### Crystals that contain selenium: mean nearest-neighbour distance, minimum direct gap and reflectance at 589 nm

The table below lists mean nearest-neighbour distance, minimum direct gap and reflectance at 589 nm for 10 crystals that contain selenium, all calculated with r2SCAN in VASP 6.6.1.

```
crystal       structure  mean nearest-neighbour distance (Å)  minimum direct gap (eV)  reflectance at 589 nm (%)
TiSe2              Pbcn                               2.4690                      0.3                         49
PbSe2              Pbcn                               2.6150                      0.5                         36
Pb3Te2Se         I4/mmm                               3.1496                      0.7                         61
CaWSe4           I4_1/a                               2.4495                      0.7                         35
AlGaCu2Se4          I-4                               2.4107                      1.0                         31
AlGaAg2Se4          I-4                               2.4650                      1.3                         24
MgPb2SeS2        I4/mmm                               2.7106                      1.6                         35
Mg5HgSe2S4         P3m1                               2.4757                      1.7                         15
Li2AlGaSe4          I-4                               2.4342                      3.2                         18
MgSe        zinc blende                               2.5716                      3.3                         14
```

Pb3Te2Se has the highest reflectance at 589 nm here (61 %), and MgSe the lowest (14 %). By and large, the reflectance at 589 nm is lower for crystals whose minimum direct gap is larger. Pb3Te2Se goes against this: its minimum direct gap is larger than that of PbSe2 (0.7 eV against 0.5 eV), yet its reflectance at 589 nm is higher, 61 % against 36 %.

These results say nothing about whether all the crystals can be made, and some of them exist only on paper.